Volume per atom and band gap for a set of crystals of space group R3m that contain nitrogen

We calculated the volume per atom and band gap of 8 crystals of space group R3m that contain nitrogen with optB88-vdW, using SIESTA, and collected the results in the table below. The mean atomic mass needs no calculation of this kind, since the formula fixes it.

```
crystal  volume per atom (Å³)  mean atomic mass (u)  band gap (eV)
InAuNCl                  18.3                    90          0.000
BaHfN2                   19.9                    86          1.792
InAgNCl                  18.1                    68          0.000
InCuNCl                  16.2                    57          0.000
AlIn4N5                  15.2                    56          0.000
LiInNCl                  16.3                    43          0.981
InBN2                    10.9                    38          0.824
GaBN2                     8.9                    27          3.014
```

For the volume per atom, the range runs from 8.9 Å³ for GaBN2 up to 19.9 Å³ for BaHfN2. There is a tendency for a higher mean atomic mass to come with a larger volume per atom, with some exceptions.

For InAuNCl against BaHfN2 it works the other way: the higher mean atomic mass belongs to InAuNCl (90 u against 86 u), but the volume per atom of InAuNCl is smaller (18.3 Å³ against 19.9 Å³). Among the 4 crystals that contain chlorine, the mean volume per atom comes to 17.2 Å³. The other crystals reach a mean of 13.7 Å³. The series InCuNCl 16.2 Å³, InAgNCl 18.1 Å³, InAuNCl 18.3 Å³ differs in one element only, taken further down the same group each time. The volume per atom goes up at each step.